Computed defect formation energy and maximum gap near the Fermi level in indium vacancies

The table below lists the defect formation energy and maximum gap near the Fermi level of 11 indium vacancies. I calculated all values with PBEsol in GPAW.

```
crystal      crystal structure                                                defect  defect formation energy (eV)  max. gap near the Fermi level (eV)
In2SiGeO7                   Cm                          In vacancy, cell of 32 atoms                         9.555                                 2.1
AlInO3                     R3c                          In vacancy, cell of 39 atoms                         8.301                                 2.3
CsInO2                P6_3/mmc                          In vacancy, cell of 31 atoms                         8.233                                 2.1
InAlN2                      Cm            In vacancy (site 1 of 3), cell of 35 atoms                         6.180                                 0.7
In2O3                     R-3c                          In vacancy, cell of 29 atoms                         4.874                                 1.0
AlIn3P4                  P-43m                          In vacancy, cell of 31 atoms                         4.383                                 1.1
In5SbP4                    I-4            In vacancy (next to 4 P), cell of 29 atoms                         4.093                                 0.4
InPS4                      I-4                          In vacancy, cell of 29 atoms                         3.897                                 1.4
Zn2InCuSe4               I-42m                          In vacancy, cell of 31 atoms                         3.052                                 0.5
Al3In2SbAs4                R3m  In vacancy (next to 3 As and 1 Sb), cell of 29 atoms                         3.030                                 0.2
InAlSb2                 Pmn2_1                          In vacancy, cell of 31 atoms                         2.286                                 0.3
```

No crystal in the table has a maximum gap near the Fermi level above that of the In vacancy in AlInO3 (2.3 eV) or below that of the In vacancy in Al3In2SbAs4 (0.2 eV). Crystals with a larger maximum gap near the Fermi level mostly have a higher defect formation energy as well.

There are exceptions, such as the In vacancy in InPS4 and the In vacancy in InAlN2: the In vacancy in InPS4 has the larger maximum gap near the Fermi level (1.4 eV against 0.7 eV), yet its defect formation energy is lower (3.897 eV against 6.180 eV). Averaged over the 4 crystals that contain oxygen, the maximum gap near the Fermi level is 1.9 eV, against 0.7 eV for the rest. The defects are neutral, and their energies are given for atoms exchanged with the pure elements.